## Point defects in crystals that contain silicon: distance to the site's neighbours and change in volume per atom

Below you'll find distance to the site's neighbours and change in volume per atom for 14 point defects in crystals that contain silicon. These are calculated values. I used MACE with MACE-MPA-0.

```
crystal	crystal structure	defect	mean distance to neighbours (Å)	change in volume (%)
Hf3Si3N8	C2	In-doped, cell of 28 atoms	2.216	4.737
Si3Ge3N8	C2	Sb-doped, cell of 28 atoms	2.025	3.359
TiSi2	Fddd	25% Mg	2.750	2.660
Si3SnO8	C2/m	Ge-doped, cell of 36 atoms	1.906	1.496
CoIr2Si6	P-3m1	As-doped, cell of 36 atoms	2.749	0.879
FeCo2Si	Heusler	12.5% Ge	2.474	0.827
CoSi2	fluorite	Al-doped, cell of 24 atoms	2.394	0.816
CoNi2PtSi4	P2_1/m	6.25% Zn	2.575	0.704
V3Si	Pm-3n	25% As	2.643	0.590
SiGe2	C2/m	12.5% Mn	2.408	0.259
CoNi3Si8	Pm-3m	Mn-doped, cell of 24 atoms	2.342	0.045
MnCo2Si	Heusler	25% Fe	2.422	-0.479
Si3Ge5	P3m1	B-doped, cell of 48 atoms	2.144	-1.638
Ni4Pd3SiGe4	I4mm	Co-doped, cell of 24 atoms	2.635	-1.969
```

I see no clear link between distance to the site's neighbours and change in volume per atom in this table. The distance to the site's neighbours ranges from 1.906 Å for Ge-doped Si3SnO8 to 2.750 Å for TiSi2 with 25% Mg.